Tabulated maximum atomic spin moments of crystals of four elements

For 11 crystals of four elements, the maximum atomic spin moments were calculated with PBEsol+U in SIESTA 5.4.2. The values are collected in the following table. Before these calculations, all structures were relaxed with PBEsol. Unlike the other columns, the mean atomic mass is obtained from the formula rather than from the calculations.

| crystal | structure | mean atomic mass (u) | max. spin moment of an atom (μB) |
|---|---|---|---|
| LiMnPO4 | Pnma | 22.4 | 4.67 |
| CaLiCrF6 | P-31c | 23.7 | 2.77 |
| CaCoSi2O6 | C2/c | 25.1 | 2.66 |
| Li2Mn3CoO8 | R3m | 26.1 | 3.03 |
| YTiAl2O6 | I-42m | 28.7 | 0.93 |
| Cu2SeSO8 | Amm2 | 30.5 | 0.74 |
| Cr2FeCoO6 | R3 | 31.5 | 4.15 |
| MnZnCl2F2 | Cmmm | 38.2 | 4.57 |
| TaMn2AlO6 | Fm-3m | 41.4 | 4.76 |
| ScFeBi2O6 | R3 | 61.5 | 4.18 |
| Ba2MnHgO4 | P4/mmm | 74.3 | 2.81 |

No clear trend connects the maximum atomic spin moment with the mean atomic mass among these crystals. With 4.76 μB, the maximum atomic spin moment of TaMn2AlO6 is the largest in the table. That of Cu2SeSO8, 0.74 μB, is the smallest.

Not all of these crystals are necessarily accessible in practice. The calculations do not address this, and some exist only on paper.